### Crystals of space group P6_3mc that contain sulfur: calculated band gap, volume per atom and density

The band gap, volume per atom and density shown here for 12 crystals of space group P6_3mc that contain sulfur were obtained by calculation, with PBEsol as the method and Quantum ESPRESSO 7.5 as the program. The mean atomic mass is not a calculated result. It follows directly from the formula.

| crystal | band gap (eV) | volume per atom (Å³) | density (g/cm³) | mean atomic mass (u) |
|---|---|---|---|---|
| Cd2TeS | 0.00 | 29.395 | 5.430 | 96.1 |
| HgS | 0.00 | 25.466 | 7.585 | 116.3 |
| Na6ZnSe3S | 1.81 | 23.424 | 3.044 | 42.9 |
| MgS | 3.32 | 22.521 | 2.078 | 28.2 |
| CdZnS2 | 1.27 | 21.874 | 4.591 | 60.5 |
| Na6ZnS4 | 2.12 | 21.244 | 2.356 | 30.1 |
| Zn2SeS | 1.43 | 20.709 | 4.847 | 60.4 |
| Zn3SeS2 | 1.56 | 20.204 | 4.647 | 56.5 |
| ZnS | 2.12 | 19.188 | 4.216 | 48.7 |
| Sc2SeSO | 0.36 | 17.360 | 4.150 | 43.4 |
| CuS | 0.00 | 16.719 | 4.748 | 47.8 |
| CuCSN | 1.86 | 16.543 | 3.052 | 30.4 |

As a rule, though not a strict one, the crystals with a larger band gap are those with a lower density. The tendency does not always hold. For Zn3SeS2 the band gap is 1.56 eV, for Sc2SeSO it is 0.36 eV. The density of Zn3SeS2 is 4.647 g/cm³, which is higher than the 4.150 g/cm³ of Sc2SeSO.